We report here the lattice parameter a, elastic constant C11 and elastic constant C13 of 8 crystals of space group P-42m, as calculated at the PET-OMat-S+D3(BJ) level in UPET 0.3.1.

```
crystal    a (Å)  C11 (GPa)  C13 (GPa)
Cd4Te2SeS   6.27         57         41
CdHg3I8     6.26         21         11
Cd4TeSe2S   6.16         58         43
Mg4Te2SeS   6.10         57         39
Zn4Te2SeS   5.82         76         45
Zn4TeSe2S   5.70         82         50
Ga5CuS8     5.17         81         33
AlGa2BN4    4.26        358        158
```

The lattice parameter a broadly decreases as the elastic constant C11 increases across the table. The comparison of Cd4Te2SeS with CdHg3I8 runs counter to this trend. Although Cd4Te2SeS has the higher elastic constant C11 of the two (57 GPa against 21 GPa), its lattice parameter a is larger (6.27 Å against 6.26 Å).